Results for antimony-doped crystals that contain phosphorus: gap between filled and empty levels, distance to the site's neighbours, substitution energy and change in volume per atom

We computed gap between filled and empty levels, distance to the site's neighbours, substitution energy and change in volume per atom with r2SCAN in the unnamed plane-wave code for 9 antimony-doped crystals that contain phosphorus, and the table gives the results.

| crystal | crystal structure | defect | gap between filled and empty levels (eV) | mean distance to neighbours (Å) | substitution energy (eV) | change in volume (%) |
|---|---|---|---|---|---|---|
| In3AgP2Te2 | P-4m2 | Sb-doped, cell of 32 atoms | 0.026 | 2.84 | 2.1 | 1.3 |
| In2AsP | Pmn2_1 | Sb-doped, cell of 32 atoms | 0.457 | 2.77 | 0.5 | 1.3 |
| Cu2AgPS4 | Pmn2_1 | Sb-doped, cell of 32 atoms | 0.023 | 2.55 | 2.1 | 2.8 |
| GaP | zinc blende | Sb-doped, cell of 54 atoms | 1.729 | 2.54 | 1.2 | 1.4 |
| In6As5P | P3m1 | Sb-doped, cell of 48 atoms | 0.113 | 2.76 | 0.5 | 0.9 |
| CaP | P-62m | Sb-doped, cell of 72 atoms | 0.575 | 2.58 | 0.8 | 0.8 |
| Mg2Si2AsP3 | C2 | Sb-doped, cell of 32 atoms | 1.450 | 2.63 | 1.1 | 2.3 |
| ZnSiP2 | I-42d | Sb-doped, cell of 40 atoms | 0.000 | 2.68 | 4.0 | 2.1 |
| CdSiP2 | I-42d | Sb-doped, cell of 32 atoms | 0.000 | 2.57 | 2.3 | 3.1 |

For most of these crystals, a larger gap between filled and empty levels goes along with a lower substitution energy. The tendency does not hold for Sb-doped GaP and Sb-doped In6As5P. The gap between filled and empty levels is 1.729 eV for Sb-doped GaP and 0.113 eV for Sb-doped In6As5P, while the substitution energy is 1.2 eV and 0.5 eV respectively, so the substitution energy of Sb-doped GaP is higher. All defects here are neutral. Their energies refer to atoms exchanged with the pure elements.